This table contains 15 vanadium-doped crystals. Their distance to the site's neighbours, density of states near the Fermi level and change in volume per atom were computed with r2SCAN in VASP.

| crystal | crystal structure | defect | mean distance to neighbours (Å) | DOS within 0.4 eV of the Fermi level (states/eV per atom) | change in volume (%) |
|---|---|---|---|---|---|
| Re3MoO12 | Pmmm | V-doped, cell of 32 atoms | 1.88 | 0.17 | −0.291 |
| Nb3Au2 | I4/mmm | V-doped, cell of 25 atoms | 3.00 | 0.64 | −0.999 |
| Ta2W | P4/mmm | V-doped, cell of 24 atoms | 2.83 | 0.90 | −1.024 |
| HfC | rock salt | V-doped, cell of 32 atoms | 2.24 | 0.16 | −1.682 |
| ZrAl | WC type | V-doped, cell of 36 atoms | 2.94 | 0.94 | −1.443 |
| TiIr3 | Cu3Au type | V-doped, cell of 32 atoms | 2.70 | 0.67 | −0.405 |
| Cr23C6 | Fm-3m | V-doped, cell of 29 atoms | 2.56 | 0.79 | 0.493 |
| MnB2 | P6/mmm | V-doped, cell of 24 atoms | 2.30 | 0.23 | −0.001 |
| ZrHf3C4 | Pmmm | V-doped, cell of 32 atoms | 2.24 | 0.16 | −1.985 |
| Ti3Cu | Cu3Au type | V-doped, cell of 32 atoms | 2.75 | 1.36 | −0.778 |
| Mo | bcc | V-doped, cell of 32 atoms | 2.71 | 0.59 | −0.467 |
| TiMoN2 | P3m1 | V-doped, cell of 32 atoms | 2.15 | 0.51 | −0.750 |
| HfTi2TaSi8 | Pm | V-doped, cell of 24 atoms | 2.66 | 0.38 | −0.922 |
| ZrB2 | P6/mmm | V-doped, cell of 24 atoms | 2.48 | 0.17 | −2.730 |
| ZrTi3N4 | Pm-3m | V-doped, cell of 32 atoms | 2.10 | 0.42 | −2.452 |

Among the crystals listed, V-doped Nb3Au2 has the largest distance to the site's neighbours, at 3.00 Å, and V-doped Re3MoO12 the smallest, at 1.88 Å. In most cases, the density of states near the Fermi level is higher where the distance to the site's neighbours is larger. One departure is seen for V-doped ZrB2, whose distance to the site's neighbours of 2.48 Å is larger than the 2.15 Å of V-doped TiMoN2, while its density of states near the Fermi level of 0.17 states/eV per atom is lower than the 0.51 states/eV per atom of V-doped TiMoN2. A mean distance to the site's neighbours of 2.25 Å is found for the 3 crystals that contain molybdenum. The others average 2.57 Å.